Here we give the maximum atomic spin moments of 9 crystals of three elements. The values come from PBE+U calculations in VASP. We did not relax the structures again. They had been relaxed with PBEsol before. The mean atomic mass comes from the formula alone, not from the calculations.

| crystal | structure | max. spin moment of an atom (μB) | mean atomic mass (u) |
|---|---|---|---|
| TiIn3O6 | R3 | 0.5 | 48.8 |
| TiGaO3 | R3c | 0.9 | 33.1 |
| CrCuS2 | R3m | 3.2 | 44.9 |
| HoOs2Sn2 | I4/mmm | 4.0 | 156.6 |
| BiFeO3 | C2/m | 4.3 | 62.6 |
| MnCdTe2 | Cm | 4.5 | 105.6 |
| MnSnO3 | R-3 | 4.6 | 44.3 |
| SmClO | P4/nmm | 4.9 | 67.3 |
| EuZrC4 | C2/m | 6.6 | 48.5 |

No clear pattern connects the maximum atomic spin moment with the mean atomic mass in this table. EuZrC4 has the largest maximum atomic spin moment in the table, 6.6 μB. TiIn3O6 has the smallest, 0.5 μB.